I used VASP 6.6.1 with revTPSS to calculate the mean nearest-neighbour distance, formation energy and lattice parameter b of the 8 crystals of space group Pmm2 that contain tungsten in this table.

```
crystal  mean nearest-neighbour distance (Å)  formation energy (eV/atom)   b (Å)
AgIrW2                                 2.746                      0.2351  4.4785
ZrWC2                                  2.215                     −0.1344  3.0497
HfWC2                                  2.212                     −0.1669  3.0356
NbWC2                                  2.205                     −0.2032  2.9612
VWC2                                   2.143                     −0.2117  2.8541
WMoN2                                  2.169                     −0.2490  2.8783
TaWC2                                  2.207                     −0.2702  2.9576
PtIrW2                                 2.724                     −0.2940  4.4409
```

On the whole, the lattice parameter b is larger where the mean nearest-neighbour distance is larger. One pair that does not fit is TaWC2 (mean nearest-neighbour distance 2.207 Å, lattice parameter b 2.9576 Å) and NbWC2 (mean nearest-neighbour distance 2.205 Å, lattice parameter b 2.9612 Å). The mean nearest-neighbour distance of TaWC2 is larger, and still its lattice parameter b is smaller. Of all entries, AgIrW2 comes out with the largest mean nearest-neighbour distance (2.746 Å). The smallest mean nearest-neighbour distance is that of VWC2, at 2.143 Å.